Each of the 8 crystals of space group P-6m2 in the table has its mean nearest-neighbour distance, formation energy, Fermi velocity and density of states near the Fermi level from a calculation with PBE, run in VASP.

```
crystal  mean nearest-neighbour distance (Å)  formation energy (eV/atom)  mean Fermi velocity (×10⁵ m/s)  DOS within 0.2 eV of the Fermi level (states/eV per atom)
Hf2NCl                                 2.422                      -0.926                            4.28                                                       0.31
TaZnN2                                 2.196                      -0.403                            3.40                                                       0.45
TaCrC2                                 2.067                      -0.117                            3.46                                                       0.68
IrRu3                                  2.658                      -0.029                            5.83                                                       0.80
InCo2Sb                                2.523                       0.056                            4.08                                                       0.81
Fe2SbP                                 2.361                      -0.078                            2.97                                                       0.94
FeCo2Ni                                2.487                       0.038                            2.53                                                       1.09
Ni2CuRu                                2.545                       0.094                            3.11                                                       1.12
```

- The mean nearest-neighbour distance ranges from 2.067 Å for TaCrC2 to 2.658 Å for IrRu3.
- Crystals with a larger mean nearest-neighbour distance mostly have a higher formation energy as well.
- The tendency does not hold for Hf2NCl and TaCrC2. The mean nearest-neighbour distance of Hf2NCl is larger (2.422 Å against 2.067 Å), but its formation energy is lower (-0.926 eV/atom against -0.117 eV/atom).